I ran 15 crystals of space group P3m1 through Elk at the LDA level. The table gives their densities of states near the Fermi level. The structures were relaxed first, with PBE+D3(BJ). These calculations used them as they were. I didn't calculate the mean atomic mass. It's taken from the formula of each crystal.

\begin{tabular}{lrr}
\hline
crystal & mean atomic mass (u) & DOS within 0.2 eV of the Fermi level (states/eV per atom) \\
\hline
GaCuSb2Se5 & 85.7 & 0.21 \\
NbMoTe2Se2 & 100.3 & 0.59 \\
VSn2Te3Se3 & 100.9 & 0.87 \\
Hf2TeSeS2 & 104.6 & 0.44 \\
TaMoTe2S2 & 99.4 & 0.63 \\
GaCuSb2S5 & 59.7 & 0.19 \\
NbWSe3S & 91.0 & 0.46 \\
InAuSeS & 105.7 & 0.16 \\
GaCuSb2Te5 & 112.8 & 0.32 \\
TaSn2Te3Se3 & 115.3 & 0.57 \\
Ge2TeSeS2 & 69.3 & 0.42 \\
Re2SeS3 & 91.3 & 0.77 \\
HfNbSnS6 & 64.7 & 0.27 \\
ReSnSeS3 & 80.0 & 0.51 \\
ReWTeSe3 & 122.4 & 0.41 \\
\hline
\end{tabular}

Sorting by mean atomic mass doesn't put the densities of states near the Fermi level in any clear order. The mean density of states near the Fermi level is 0.24 states/eV per atom for the 3 crystals that contain gallium. For all others it is 0.51 states/eV per atom.